This table gathers calculated values of mean nearest-neighbour distance, minimum optical phonon frequency and maximum zone-centre phonon frequency without LO shift for 10 crystals that contain calcium. The calculations used rigid-ion Morse and were run in LAMMPS.

```
crystal        structure  mean nearest-neighbour distance (Å)  min. optical phonon at Γ (cm⁻¹)  max. phonon at Γ, no LO shift (cm⁻¹)
BaSrCaMgGe2O8       P3m1                               1.9022                          -166.57                                948.80
Ba7CaZr8O24        Pm-3m                               2.2650                           -47.58                                943.44
Ca2ZrSnO6           I4/m                               2.1260                          -157.43                                929.03
SrCaZr2O6           Amm2                               2.1981                           -69.98                                908.52
BaCaGe2O6         P4/mmm                               2.0527                           138.13                                802.44
Ba2CaTi3O9         P-3m1                               2.1343                            86.80                                790.90
CaZrO3               R-3                               2.1341                           212.65                                760.25
Ca3Zn2O5            R-3m                               2.2428                            70.21                                667.48
Ca4ZnO5             R-3m                               2.3188                            44.96                                634.27
SrCaO2              R-3m                               2.4505                           162.26                                508.61
```

The minimum optical phonon frequency and the maximum zone-centre phonon frequency without LO shift broadly move in opposite directions: where the minimum optical phonon frequency is higher, the maximum zone-centre phonon frequency without LO shift is mostly lower. An exception appears for BaCaGe2O6 and Ca4ZnO5, where BaCaGe2O6 has the higher minimum optical phonon frequency (138.13 cm⁻¹ against 44.96 cm⁻¹) but a higher maximum zone-centre phonon frequency without LO shift (802.44 cm⁻¹ against 634.27 cm⁻¹). In this set, the minimum optical phonon frequency spans -166.57 cm⁻¹ (BaSrCaMgGe2O8) to 212.65 cm⁻¹ (CaZrO3). In the phonon table, negative frequencies denote imaginary modes, which indicate that the structure is not stable in this form.